Crystals that contain palladium, calculated formation energy and volume per atom

Below are formation energy and volume per atom of 7 crystals that contain palladium. All values come from PBEsol calculations in VASP 6.6.1.

```
crystal	structure	formation energy (eV/atom)	volume per atom (Å³)
MnFe2CoNi6Pd6	I4mm	-0.029	12.4
Au3Pd	Pmmn	-0.070	16.3
Mn2PdIr	C2/m	-0.030	13.4
ZnAlPdPt5	I2_12_12_1	-0.510	14.5
PdPbO2	Imma	-0.882	14.8
CuPd3	Cu3Au type	-0.063	13.8
ZrTaZnPd	P4mm	-0.171	16.9
```

The volume per atom ranges from 12.4 Å³ for MnFe2CoNi6Pd6 to 16.9 Å³ for ZrTaZnPd. A larger volume per atom generally goes with a lower formation energy in this set. The trend does not hold for Au3Pd and ZnAlPdPt5. With 16.3 Å³ against 14.5 Å³, the volume per atom of Au3Pd is larger, while its formation energy, -0.070 eV/atom against -0.510 eV/atom, is higher. Likewise, ZrTaZnPd combines a larger volume per atom than PdPbO2 (16.9 Å³ versus 14.8 Å³) with a higher formation energy (-0.171 eV/atom versus -0.882 eV/atom).